**Computed values of formation energy and band gap for crystals that contain zinc**

The following table holds calculated formation energy and band gap for 16 crystals that contain zinc. The calculations used PBE+D3(BJ) and were run in Quantum ESPRESSO 7.5. The mean atomic mass is not a result of the calculations but follows directly from the formula.

| crystal | mean atomic mass (u) | formation energy (eV/atom) | band gap (eV) |
|---|---|---|---|
| CaZnF4 (Cmmm) | 30.2 | -3.0997 | 5.0 |
| Zn2SO4 (P2/c) | 32.4 | -1.1689 | 2.5 |
| ZnCdP2O6 (R3) | 33.6 | -1.4464 | 1.5 |
| ZnSiS3 (R3m) | 37.9 | -0.5754 | 0.0 |
| ZnGeN2 (R3m) | 41.5 | -0.0856 | 0.0 |
| ZnGeS3 (R3m) | 46.8 | -0.3901 | 0.0 |
| ZnGa2S4 (I-4) | 47.6 | -0.8374 | 2.4 |
| ZnS (rock salt) | 48.7 | -0.6290 | 0.0 |
| ZnS (NiAs type) | 48.7 | -0.6029 | 0.4 |
| ZnS (P6_3/mmc) | 48.7 | -0.6135 | 1.4 |
| ZnS (P3m1) | 48.7 | -0.5387 | 1.7 |
| Zn2Cd3Sn3O8 (P4mm) | 59.5 | -0.9642 | 0.0 |
| Zn2Au2O5 (P-3m1) | 67.2 | -0.2299 | 0.0 |
| ZnSiGe2Te2 (R3m) | 82.3 | 0.0481 | 0.0 |
| ZnSnBr6 (R3) | 82.9 | -0.9532 | 1.8 |
| ZnPbSe2 (P-6m2) | 107.6 | -0.3397 | 0.2 |

On the whole, a higher formation energy goes with a smaller band gap. Compare ZnS (P3m1) and Zn2Cd3Sn3O8: the first has the higher formation energy, -0.5387 eV/atom against -0.9642 eV/atom, but its band gap is larger, 1.7 eV against 0.0 eV.